# Calculated volume per atom, minimum optical phonon frequency and density for crystals of space group R-3m that contain phosphorus

We ran LDA calculations in CP2K for 6 crystals of space group R-3m that contain phosphorus, and the table gives their volume per atom, minimum optical phonon frequency and density.

```
crystal  volume per atom (Å³)  min. optical phonon at Γ (cm⁻¹)  density (g/cm³)
In2SbP                 23.384                            81.53             6.79
Ga2SbP                 19.399                            73.08             6.25
Al2SbP                 18.934                           112.20             4.53
GaP                    19.759                            74.09             4.23
Ca6As3P                30.151                            30.36             2.73
B6P                     8.466                           331.77             2.69
```

There is a tendency for the volume per atom to be smaller in crystals whose minimum optical phonon frequency is higher. Compare In2SbP with Ga2SbP. With 81.53 cm⁻¹, In2SbP has a higher minimum optical phonon frequency than Ga2SbP (73.08 cm⁻¹), and still its volume per atom of 23.384 Å³ is larger than that of Ga2SbP, which is 19.399 Å³. Replacing one element by its heavier group neighbours, as in Al2SbP 112.20 cm⁻¹, Ga2SbP 73.08 cm⁻¹, In2SbP 81.53 cm⁻¹, moves the minimum optical phonon frequency in both directions. As is usual for LDA, the volumes are likely slightly too small and the densities slightly too high.